Band gap, ionisation energy and electron affinity for a set of films that contain oxygen

For 7 films that contain oxygen, the table gives the band gap, ionisation energy and electron affinity as calculated with SCAN+rVV10. The calculations were run in VASP. These values were computed on structures that had already been relaxed with HSE06.

| crystal | crystal structure | film | band gap (eV) | ionisation energy (eV) | electron affinity (eV) |
|---|---|---|---|---|---|
| GeO2(101) | P4_12_12 | 8.2 Å | 3.9 | 8.9 | 5.0 |
| TaGaO4(001) | P2/c | 12.4 Å | 3.4 | 7.2 | 3.8 |
| Bi2SeO6(110) | Ccce | 10.7 Å | 3.1 | 6.9 | 3.8 |
| CaSnO3(11-20) | R-3 | 11.0 Å | 2.8 | 6.6 | 3.7 |
| ZnGeO3(001) | Pnma | 10.0 Å | 1.9 | 7.3 | 5.5 |
| LaBiO4(001) | C2/c | 10.3 Å | 1.2 | 6.0 | 4.8 |
| Ca2PtO4(100) | Pbam | 5.7 Å | 0.4 | 4.1 | 3.7 |

There is a general tendency for the electron affinity and the ionisation energy to rise together, though not in every case. LaBiO4(001) and TaGaO4(001) go against this. The electron affinity of LaBiO4(001) is larger (4.8 eV against 3.8 eV), but its ionisation energy is lower than that of TaGaO4(001) (6.0 eV against 7.2 eV).